We calculated the phonon-limited resistivity at 300 K, formation energy, electron–phonon coupling constant and electron mean free path at 300 K of 15 crystals of space group Fm-3m with PBEsol as implemented in the unnamed code, and the table that follows reports the values obtained.

```
crystal    resistivity from phonons at 300 K (μΩ cm)  formation energy (eV/atom)  electron–phonon coupling λ  electron mean free path at 300 K (nm)
Y6Al2C                                         71.62                       −0.35                        0.51                                    4.1
Mg2Sc6O                                        65.46                       −0.69                        0.40                                    3.3
Sc6Ga2O                                        58.55                       −1.03                        0.42                                    3.4
TiPd7                                          18.25                       −0.33                        0.29                                    6.3
AlRu7                                          16.68                        0.03                        0.84                                    3.3
Ba2HfTaO6                                      15.46                       −3.20                        0.20                                   14.3
LiPt7                                           9.59                       −0.25                        0.42                                    6.7
TiMo3                                           7.17                       −0.13                        0.34                                    9.8
Al7Cu                                           6.62                       −0.02                        0.44                                   12.8
Cu7Si                                           6.24                       −0.07                        0.19                                   19.3
NbMo3                                           5.70                       −0.09                        0.34                                   13.8
InCu7                                           3.79                        0.04                        0.19                                   23.0
CuAu7                                           3.67                        0.00                        0.20                                   27.1
GaCu7                                           3.64                       −0.06                        0.18                                   23.9
CuAg7                                           2.19                        0.05                        0.15                                   40.8
```

- The phonon-limited resistivity at 300 K and the formation energy broadly move in opposite directions, so that crystals whose phonon-limited resistivity at 300 K is higher usually have a lower formation energy.
- One pair that departs from this trend is AlRu7 and NbMo3. Although the phonon-limited resistivity at 300 K of AlRu7 is higher (16.68 μΩ cm compared with 5.70 μΩ cm), its formation energy of 0.03 eV/atom is higher than the −0.09 eV/atom found for NbMo3.
- Averaged over the 3 crystals that contain oxygen, the formation energy comes to −1.64 eV/atom, compared with −0.10 eV/atom for the others.
- The formation energy spans a range from −3.20 eV/atom for Ba2HfTaO6 up to 0.05 eV/atom for CuAg7.